Table of elastic constant C12, mean nearest-neighbour distance and elastic constant C11 for crystals of space group I4/mmm

MACE-MPA-0 calculations in MACE 0.3.16 give the elastic constant C12, mean nearest-neighbour distance and elastic constant C11 shown below for 8 crystals of space group I4/mmm.

```
crystal    C12 (GPa)  mean nearest-neighbour distance (Å)  C11 (GPa)
Zr2HfS6        119.5                               2.7016        120
K2Na2Br2O        5.2                               2.5119         31
CoCu2           73.9                               2.5044        260
TaNb4N5        338.0                               2.1864        421
TiTaGe         162.7                               2.6631        170
ZrHf2CN2       173.2                               2.2618        484
NiAgSn          51.0                               2.6921        108
Zr4NbN5        236.0                               2.2644        418
```

The largest mean nearest-neighbour distance belongs to Zr2HfS6 (2.7016 Å), the smallest to TaNb4N5 (2.1864 Å). Broadly, a crystal with a higher elastic constant C11 has a smaller mean nearest-neighbour distance. An exception: Zr2HfS6 has the higher elastic constant C11 (120 GPa against 31 GPa for K2Na2Br2O) but a larger mean nearest-neighbour distance (2.7016 Å against 2.5119 Å).